## Substitution energy and distance to the site's neighbours: results for silicon-doped crystals

Below are 7 silicon-doped crystals with their substitution energy and distance to the site's neighbours. We computed them with PET-OMat-S, using UPET 0.3.1.

| crystal | crystal structure | defect | substitution energy (eV) | mean distance to neighbours (Å) |
|---|---|---|---|---|
| Al3Ga2InAs6 | Pm | Si-doped, cell of 24 atoms | 1.112 | 2.4589 |
| Al2Ga5As6P | R3m | Si-doped, cell of 42 atoms | 1.293 | 2.4254 |
| TiPdGe | P-62m | Si-doped, cell of 27 atoms | -0.368 | 2.6136 |
| Al4SbAs2P | R3m | Si-doped, cell of 32 atoms | 0.546 | 2.4298 |
| In4SbAsP2 | P-42m | Si-doped, cell of 32 atoms | 0.870 | 2.5782 |
| ScNiSb | half-Heusler | Si-doped, cell of 24 atoms | 0.466 | 2.5506 |
| BaMg2Al2 | Cm | Si-doped, cell of 30 atoms | -0.393 | 2.7762 |

A larger distance to the site's neighbours tends to go with a lower substitution energy. Si-doped Al3Ga2InAs6 is an exception. Its distance to the site's neighbours is larger than that of Si-doped Al4SbAs2P (2.4589 Å against 2.4298 Å), but its substitution energy is higher (1.112 eV against 0.546 eV). Crystals that contain arsenic (4 of them) average 2.4731 Å in distance to the site's neighbours, the rest 2.6468 Å.

The energies refer to neutral defects. Atoms added or removed come from or go to the pure elements.